Calculations with PBE in VASP 6.6.1 were carried out for 7 crystals of space group Pn-3m that contain boron. The table gives the resulting density and lattice parameter a. The mean atomic mass listed in the table is not a calculated result. It follows directly from the chemical formula.

| crystal | density (g/cm³) | mean atomic mass (u) | a (Å) |
|---|---|---|---|
| B3P2 | 3.0 | 19 | 4.73 |
| B2Te | 4.2 | 50 | 4.92 |
| B2N | 2.7 | 12 | 3.54 |
| SiB2 | 1.8 | 17 | 4.49 |
| B3C2 | 3.0 | 11 | 3.98 |
| HfSi2B2 | 4.9 | 51 | 5.58 |
| Ru3B2 | 8.1 | 65 | 5.10 |

The largest lattice parameter a in the table belongs to HfSi2B2, at 5.58 Å. The smallest belongs to B2N, at 3.54 Å. In most cases, a crystal with a larger lattice parameter a also has a higher mean atomic mass. The tendency does not hold for B3C2 and B2N. Although the lattice parameter a of B3C2 is larger (3.98 Å, compared with 3.54 Å), its mean atomic mass of 11 u is lower than the 12 u of B2N.